## Mean nearest-neighbour distance and band gap of sheets that contain tellurium

Table of mean nearest-neighbour distance and band gap for 10 sheets that contain tellurium. The calculations were done in VASP with PBEsol.

\begin{tabular}{lrr}
\hline
crystal & mean nearest-neighbour distance (Å) & band gap (eV) \\
\hline
Y2Te2Se & 2.95 & 0.75 \\
HfSn2Te3Se2S & 2.71 & 0.00 \\
TiMoTe2S2 & 2.49 & 0.00 \\
TiW3Te6S2 & 2.55 & 0.00 \\
PtTeSe & 2.58 & 1.01 \\
W4TeSe7 & 2.54 & 1.55 \\
YSb3Te6 & 2.97 & 0.85 \\
Mo4TeSe2S5 & 2.44 & 1.61 \\
Sc4TeSe2S3 & 2.59 & 0.32 \\
Y2TeSe2 & 2.87 & 0.98 \\
\hline
\end{tabular}

Mean band gap: 0.39 eV for the 5 crystals that contain sulfur, 1.03 eV for all others. In this table, band gap and mean nearest-neighbour distance don't show any clear relation.